## Computed values for crystals that contain nitrogen: band gap and mean nearest-neighbour distance

The table below lists the calculated band gap and mean nearest-neighbour distance of 9 crystals that contain nitrogen, obtained with MS-B86bl in VASP 6.6.1. Note on the columns: the mean atomic mass is derived from the formula, not from the calculations.

| crystal | mean atomic mass (u) | band gap (eV) | mean nearest-neighbour distance (Å) |
|---|---|---|---|
| AlIn3P3N (P3m1) | 59.8 | 0.0 | 2.361 |
| Nb2AlN (R-3m) | 56.7 | 0.0 | 2.363 |
| LaYN2 (P4/mmm) | 64.0 | 0.0 | 2.562 |
| Ti2AlN (R-3m) | 34.2 | 0.0 | 2.281 |
| YN (rock salt) | 51.5 | 0.4 | 2.455 |
| InAlN2 (Pmn2_1) | 42.5 | 1.1 | 1.957 |
| GaN (zinc blende) | 41.9 | 1.7 | 1.958 |
| GeN2 (Pa-3) | 33.5 | 2.7 | 1.650 |
| AlBN2 (Pmn2_1) | 16.5 | 4.5 | 1.644 |

The mean nearest-neighbour distance and the band gap tend to run counter to each other, with a larger mean nearest-neighbour distance generally accompanied by a smaller band gap. YN does not fit this tendency: its mean nearest-neighbour distance is larger than that of Ti2AlN (2.455 Å against 2.281 Å), yet its band gap is larger (0.4 eV against 0.0 eV).